The maximum zone-centre phonon frequency without LO shift and formation energy of 10 crystals of space group I-42m were calculated with SevenNet-l3i5. The program was SevenNet. The results are in the table.

| crystal | max. phonon at Γ, no LO shift (cm⁻¹) | formation energy (eV/atom) |
|---|---|---|
| LuScAl2O6 | 809.89 | -3.17 |
| SrCaHf2O6 | 804.66 | -3.37 |
| NaScZr2O6 | 803.49 | -2.97 |
| SrHfAl2O6 | 728.56 | -3.01 |
| ZrAl2PbO6 | 705.42 | -2.53 |
| BaZrAl2O6 | 667.40 | -2.86 |
| KScNb2O6 | 610.09 | -2.48 |
| KYNb2O6 | 579.26 | -2.56 |
| BaZrAl2S6 | 355.84 | -1.17 |
| BaZrAl2Se6 | 273.03 | -0.96 |

LuScAl2O6 has the highest maximum zone-centre phonon frequency without LO shift in the table, 809.89 cm⁻¹. The lowest maximum zone-centre phonon frequency without LO shift belongs to BaZrAl2Se6, with 273.03 cm⁻¹. There is a trend. A higher maximum zone-centre phonon frequency without LO shift tends to go with a lower formation energy. Compare LuScAl2O6 and SrCaHf2O6. The maximum zone-centre phonon frequency without LO shift is higher for LuScAl2O6, 809.89 cm⁻¹ against 804.66 cm⁻¹. Still, the formation energy of LuScAl2O6 is higher, -3.17 eV/atom against -3.37 eV/atom.